**Computed values for crystals of two elements: Grüneisen parameter, shear modulus and linear thermal expansion coefficient at 300 K**

For 11 crystals of two elements, the Grüneisen parameter, shear modulus and linear thermal expansion coefficient at 300 K were calculated with PET-OMAD-S using UPET 0.3.1, and the results are collected in the following table.

| crystal | structure | Grüneisen parameter at 300 K | shear modulus (GPa) | linear thermal expansion at 300 K (×10⁻⁶/K) |
|---|---|---|---|---|
| SiSn | P3m1 | 0.52 | 28 | 4 |
| ZrS2 | Fd-3m | 0.58 | 28 | 8 |
| BeSe | zinc blende | 0.83 | 51 | 7 |
| LiZn | Fd-3m | 1.47 | 28 | 27 |
| Ti3Pt | Pm-3n | 1.68 | 74 | 9 |
| GaMo3 | Pm-3n | 1.73 | 122 | 6 |
| ScNi2 | cubic Laves | 1.86 | 70 | 12 |
| ZrAl3 | Cu3Au type | 1.86 | 58 | 14 |
| TaAl3 | P4/mmm | 2.30 | 35 | 17 |
| RuSi | CsCl type | 2.42 | 114 | 10 |
| PtRu3 | Cu3Au type | 2.51 | 202 | 8 |

A higher shear modulus usually goes together with a larger Grüneisen parameter in this table. The comparison of Ti3Pt with TaAl3 runs against this pattern. Although Ti3Pt has a higher shear modulus (74 GPa versus 35 GPa), its Grüneisen parameter of 1.68 is smaller than that of TaAl3 (2.30).